I calculated the band gaps of 18 crystals of space group R-3 with r2SCAN, using the unnamed plane-wave code, and put the results in the table below. Before these calculations, the geometries had already been relaxed with PBE. The average atomic mass is fixed by the formula, so it doesn't depend on the calculations.

| crystal | mean atomic mass (u) | band gap (eV) |
|---|---|---|
| TiCoO3 | 30.96 | 0.976 |
| HfFeO3 | 56.47 | 0.645 |
| HfNiO3 | 57.04 | 2.802 |
| NaNbO3 | 32.78 | 4.510 |
| ZnSiO3 | 28.29 | 4.308 |
| IrMo3O8 | 50.67 | 0.000 |
| Li2TaPO6 | 32.18 | 4.008 |
| GaInO3 | 46.51 | 2.087 |
| Ge | 72.63 | 0.000 |
| KSbO3 | 41.77 | 3.209 |
| MgTiO3 | 24.03 | 3.998 |
| Li2TaNbO6 | 38.37 | 3.223 |
| HfPdO3 | 66.58 | 0.000 |
| HfCoO3 | 57.08 | 1.428 |
| Li2TaVO6 | 34.18 | 1.645 |
| PdPtF6 | 51.94 | 0.000 |
| Li2TaSbO6 | 41.26 | 3.463 |
| Li2TaAsO6 | 36.57 | 3.112 |

Going down the group (Li2TaPO6 4.008 eV, Li2TaAsO6 3.112 eV, Li2TaSbO6 3.463 eV), the band gap doesn't change in one direction all the way. The mean atomic mass and the band gap run against each other fairly well: a higher mean atomic mass mostly means a smaller band gap, with some exceptions.

I'd point to KSbO3 and TiCoO3 as one exception. The mean atomic mass is 41.77 u for KSbO3 and 30.96 u for TiCoO3, while the band gap is 3.209 eV for KSbO3 and 0.976 eV for TiCoO3, so the band gap of KSbO3 is larger despite its higher mean atomic mass. HfFeO3 and HfNiO3 have nearly the same mean atomic mass (56.47 u and 57.04 u), but their band gap differs clearly: 0.645 eV against 2.802 eV.